Lattice parameter a, elastic constant C11, longitudinal speed of sound and shear modulus across crystals with the cubic perovskite structure

This table holds lattice parameter a, elastic constant C11, longitudinal speed of sound and shear modulus for 11 crystals with the cubic perovskite structure, all calculated in UPET 0.3.1 at the PET-OMAD-S level.

| crystal | a (Å) | C11 (GPa) | longitudinal speed of sound (km/s) | shear modulus (GPa) |
|---|---|---|---|---|
| SrTiO3 | 3.890 | 328.2 | 7.907 | 112 |
| BaTiO3 | 3.974 | 295.9 | 7.176 | 110 |
| BaZrO3 | 4.183 | 304.1 | 6.635 | 93 |
| SrSnO3 | 4.059 | 302.2 | 6.600 | 92 |
| CaSnO3 | 4.020 | 313.0 | 7.146 | 85 |
| SnPbO3 | 4.074 | 282.9 | 5.358 | 81 |
| ZrSnO3 | 4.125 | 319.1 | 6.533 | 72 |
| RbZnF3 | 4.108 | 127.4 | 5.078 | 38 |
| NaZnF3 | 3.993 | 145.7 | 5.702 | 31 |
| CsCdF3 | 4.464 | 109.6 | 4.122 | 26 |
| RbPbI3 | 6.235 | 42.8 | 2.342 | 6 |

Of all entries, SrTiO3 shows the highest longitudinal speed of sound (7.907 km/s) and RbPbI3 the lowest (2.342 km/s). A higher shear modulus generally goes with a higher longitudinal speed of sound, though not in every case. The tendency does not hold for BaZrO3 and CaSnO3. Despite a higher shear modulus (93 GPa against 85 GPa), BaZrO3 has a lower longitudinal speed of sound, 6.635 km/s against 7.146 km/s. For the 7 crystals that contain oxygen, the mean longitudinal speed of sound comes to 6.765 km/s. The other crystals give 4.311 km/s.